This table covers net spin moment per atom, band gap on the k-point mesh, volume per atom and formation energy for 10 crystals of three elements. The numbers come from calculations. They were run in VASP with PBE+U. A gap below 0.1 eV counts as zero.

```
crystal  structure  net moment per atom (μB)  gap on the k-point mesh (eV)  volume per atom (Å³)  formation energy (eV/atom)
Fe2GeO5     Cmc2_1                     0.000                          2.17                 11.20                      -1.704
MgCoF5        C2/c                     0.000                          2.01                 12.36                      -2.883
V3Cd2O8       C2/m                     0.231                          1.54                 12.38                      -2.175
EuMnS2        Pnma                     0.000                          1.16                 22.92                      -1.591
CrCuF4      I4_1md                     0.500                          0.19                 12.54                      -2.389
NiAuF3         R-3                     0.400                          0.18                 14.13                      -1.551
GdRuSi3      Pm-3m                     0.467                          0.00                 16.53                      -0.483
V2SbO5    I4_1/amd                     0.413                          0.00                 14.31                      -2.012
V3CuO7         R-3                     0.182                          0.00                 11.71                      -2.092
GdMnSi2   I4_1/amd                     1.264                          0.00                 17.25                      -0.554
```

The band gap on the k-point mesh tends to go against the net spin moment per atom. Crystals whose net spin moment per atom is larger mostly have a band gap on the k-point mesh that is smaller. CrCuF4 and V3CuO7 break this trend. CrCuF4 has the larger net spin moment per atom of the two, 0.500 μB against 0.182 μB. Yet its band gap on the k-point mesh is larger: 0.19 eV against 0.00 eV.